### Calculated mean nearest-neighbour distance, surface energy and density of states near the Fermi level of films with (100) faces that contain germanium

The table lists 7 films with (100) faces that contain germanium with their mean nearest-neighbour distance, surface energy and density of states near the Fermi level, calculated with PBE in VASP.

| crystal | crystal structure | film | mean nearest-neighbour distance (Å) | surface energy (J/m²) | DOS within 0.2 eV of the Fermi level (states/eV per atom) |
|---|---|---|---|---|---|
| LaPt2SiGe(100) | P4/nmm | 4.4 Å | 2.55 | 1.14 | 0.75 |
| NiIrGe2(100) | Pmn2_1 | 3.6 Å | 2.42 | 1.12 | 0.74 |
| Ti2Ni2SiGe(100) | Pmn2_1 | 5.6 Å | 2.40 | 2.32 | 1.29 |
| NiPtSiGe(100) | Pmn2_1 | 3.6 Å | 2.39 | 1.09 | 0.59 |
| Ni2Ge(100) | Pnma | 5.2 Å | 2.38 | 1.18 | 0.85 |
| CoGe(100) | C2/m | 5.8 Å | 2.37 | 1.68 | 0.87 |
| Ni2SiGe(100) | P2_1 | 14.0 Å | 2.36 | 0.56 | 0.43 |

No crystal is out of place: the surface energy increases strictly with the density of states near the Fermi level. The density of states near the Fermi level of Ti2Ni2SiGe(100), 1.29 states/eV per atom, is the highest density of states near the Fermi level in the table. At the other end stands Ni2SiGe(100) with 0.43 states/eV per atom.